For 7 crystals that contain phosphorus, density, formation energy and band gap were calculated with PBE in VASP. The table sums up what came out. Band gaps from PBE usually come out smaller than measured ones.

| crystal | density (g/cm³) | formation energy (eV/atom) | band gap (eV) |
|---|---|---|---|
| AlGaPN (I2_12_12_1) | 3.8 | -0.58 | 1.791 |
| B5P4N (R3m) | 3.0 | -0.29 | 0.905 |
| Al2GaIn3As4P2 (C2) | 4.5 | -0.33 | 0.538 |
| AlGa2P2N (Imm2) | 3.9 | -0.42 | 0.376 |
| In6SbAs4P (Pm) | 5.2 | -0.20 | 0.000 |
| GaIn2As2P (I-4m2) | 5.0 | -0.26 | 0.000 |
| CrFeNi2P2 (P-62m) | 7.1 | -0.50 | 0.000 |

In most cases a larger band gap goes along with a lower density. Compare AlGaPN with B5P4N: AlGaPN has the larger band gap, 1.791 eV against 0.905 eV, and still its density is higher, 3.8 g/cm³ against 3.0 g/cm³.